Listed below are 11 crystals that contain silicon together with their mean nearest-neighbour distance and density. These values were obtained from calculations with PET-MAD-S 1.6 performed in UPET. The column for the mean atomic mass was determined by the formula of each compound, not by the calculations.

\begin{tabular}{lrrr}
\hline
crystal & mean atomic mass (u) & mean nearest-neighbour distance (Å) & density (g/cm³) \\
\hline
Si3C (C2) & 24.07 & 1.92 & 2.7 \\
Si3C2 (Imm2) & 21.66 & 1.96 & 2.9 \\
Si2Ge (C2/m) & 42.93 & 2.37 & 3.4 \\
Sc2TiSiO7 (Cm) & 25.26 & 1.77 & 3.4 \\
Si3Ge (R-3) & 39.22 & 2.35 & 3.4 \\
Si9Pb (R3m) & 46.00 & 2.38 & 3.5 \\
Si3GeO8 (Immm) & 23.74 & 1.77 & 4.8 \\
HfTi3Si4 (Pm) & 54.30 & 2.49 & 5.9 \\
HfTiSi4 (P2\_1/m) & 56.45 & 2.52 & 6.2 \\
CoIrRu2Si8 (R3m) & 56.50 & 2.38 & 6.5 \\
TaNbSi2 (Cmmm) & 82.51 & 2.58 & 8.7 \\
\hline
\end{tabular}

Crystals with a higher mean atomic mass generally also had a larger mean nearest-neighbour distance. This did not hold for Sc2TiSiO7 and Si3C2. The mean atomic mass of Sc2TiSiO7, 25.26 u, exceeded that of Si3C2, 21.66 u, but the mean nearest-neighbour distance of Sc2TiSiO7 was smaller, at 1.77 Å against 1.96 Å.